The following table summarises density of states near the Fermi level, volume per atom and density for 18 crystals that contain yttrium. The values were computed in Quantum ESPRESSO 7.5 at the WC level.

```
crystal,structure,DOS within 0.2 eV of the Fermi level (states/eV per atom),volume per atom (Å³),density (g/cm³)
YSb,rock salt,0.15,28.7,6.1
YTe,rock salt,0.55,28.2,6.4
YPb3,Cu3Au type,0.59,27.8,10.6
YTl3,Cu3Au type,0.46,25.7,11.4
YZn,CsCl type,1.16,21.7,5.9
LiY2Pt,Heusler,0.77,21.1,7.5
YS,rock salt,0.44,20.5,4.9
YGa2,P6/mmm,0.41,20.3,6.2
YAl2Si2,P-3m1,0.33,19.8,3.3
YAg3,Fm-3m,0.60,19.6,8.7
YAl3,Fm-3m,0.59,19.5,3.6
Y3ZrN4,Cmmm,0.15,13.6,6.3
Y3HfN4,Cmmm,0.14,13.4,7.7
Y3TiN4,Cmmm,0.19,12.9,6.0
YB2,P6/mmm,0.33,11.9,5.2
YNiC2,Amm2,0.32,11.9,6.0
YNi2B2C,I4/mmm,0.46,10.6,6.3
YCuO3,cubic perovskite,0.20,10.5,6.4
```

No clear relation between the density and the volume per atom is found in this table. Density is obtained as the mean atomic mass divided by the volume per atom. With mass in u and volume in Å³, the result is multiplied by 1.6605 to give g/cm³. Although the density is almost equal for YGa2 and YNi2B2C (6.2 g/cm³ against 6.3 g/cm³), the volume per atom differs clearly, at 20.3 Å³ and 10.6 Å³.